## Computed maximum atomic spin moments across crystals that contain zinc

For 6 crystals that contain zinc, we calculated the maximum atomic spin moments with WC as implemented in FLEUR. Before these calculations, the structures were relaxed with LDA, which is a different method. The mean atomic mass follows from the formula alone and does not come from the calculations.

```
crystal,structure,max. spin moment of an atom (μB),mean atomic mass (u)
Mn6ZnAgN2,P4/mmm,2.78,53.09
MnZn6O8,Fm-3m,2.58,38.35
ZnCo2Au,C2/m,1.51,95.05
Zn2Co4AgAu,P2/m,1.50,83.92
ZnCo2Ag,C2/m,1.48,72.78
TmZn,CsCl type,1.32,117.16
```

On the whole, the maximum atomic spin moment and the mean atomic mass move in opposite directions, with a larger maximum atomic spin moment mostly matching a lower mean atomic mass. ZnCo2Au and ZnCo2Ag run against this tendency. ZnCo2Au has the larger maximum atomic spin moment of the two (1.51 μB against 1.48 μB), yet its mean atomic mass is higher (95.05 u against 72.78 u).

The mean maximum atomic spin moment is 1.50 μB among the 3 crystals that contain cobalt and 2.23 μB among the others. The maximum atomic spin moment is largest for Mn6ZnAgN2 and smallest for TmZn.